Defect formation energy, outward shift of the neighbours, maximum shift of a host atom and density of states near the Fermi level of point defects in crystals that contain germanium

Calculated values of defect formation energy, outward shift of the neighbours, maximum shift of a host atom and density of states near the Fermi level are given below for 9 point defects in crystals that contain germanium. All were obtained with PBEsol using Quantum ESPRESSO.

<table>
<tr><th>crystal</th><th>crystal structure</th><th>defect</th><th>defect formation energy (eV)</th><th>mean outward shift of neighbours (Å)</th><th>max. shift of a host atom (Å)</th><th>DOS within 0.4 eV of the Fermi level (states/eV per atom)</th></tr>
<tr><td>Si4GeC3</td><td>P-43m</td><td>C-on-Ge antisite, cell of 32 atoms</td><td>-3.0</td><td>-0.278</td><td>0.3</td><td>0.074</td></tr>
<tr><td>Si3Ge2C</td><td>I-4m2</td><td>Si-on-Ge antisite, cell of 30 atoms</td><td>-0.4</td><td>-0.077</td><td>0.1</td><td>0.079</td></tr>
<tr><td>SiGe2C</td><td>P-4m2</td><td>C-on-Si antisite, cell of 32 atoms</td><td>0.6</td><td>-0.269</td><td>0.3</td><td>0.082</td></tr>
<tr><td>W2MoSi4Ge2</td><td>Fmm2</td><td>Ge-on-Si antisite (next to 4 Ge, 1 Mo, 1 Si and 4 W), cell of 27 atoms</td><td>0.6</td><td>0.018</td><td>0.0</td><td>0.170</td></tr>
<tr><td>Pt2SiGe</td><td>P4mm</td><td>Si-on-Ge antisite, cell of 32 atoms</td><td>-0.6</td><td>-0.055</td><td>0.1</td><td>0.188</td></tr>
<tr><td>Li2AuGe</td><td>F-43m</td><td>Li-on-Au antisite, cell of 32 atoms</td><td>0.8</td><td>-0.008</td><td>0.0</td><td>0.252</td></tr>
<tr><td>WMo2Ge6</td><td>C2/m</td><td>W-on-Ge antisite (next to 5 Ge, 3 Mo and 2 W), cell of 27 atoms</td><td>2.4</td><td>-0.018</td><td>0.1</td><td>0.318</td></tr>
<tr><td>NbGe2</td><td>P6_222</td><td>Nb vacancy, cell of 26 atoms</td><td>2.9</td><td>-0.048</td><td>0.1</td><td>0.366</td></tr>
<tr><td>W2Mo2Si7Ge</td><td>Pm</td><td>Si vacancy (site 1 of 7), cell of 23 atoms</td><td>2.9</td><td>-0.026</td><td>0.1</td><td>0.380</td></tr>
</table>

Crystals with a higher density of states near the Fermi level tend to have a higher defect formation energy as well. An exception is formed by the Si-on-Ge antisite in Pt2SiGe and the C-on-Si antisite in SiGe2C: the density of states near the Fermi level of the Si-on-Ge antisite in Pt2SiGe (0.188 states/eV per atom) is higher than that of the C-on-Si antisite in SiGe2C (0.082 states/eV per atom), yet its defect formation energy (-0.6 eV) is lower than that of the C-on-Si antisite in SiGe2C (0.6 eV). The density of states near the Fermi level ranges from 0.074 states/eV per atom for the C-on-Ge antisite in Si4GeC3 to 0.380 states/eV per atom for the Si vacancy in W2Mo2Si7Ge.

Only neutral defects are considered, and the energies are stated for exchange of atoms with the pure elements.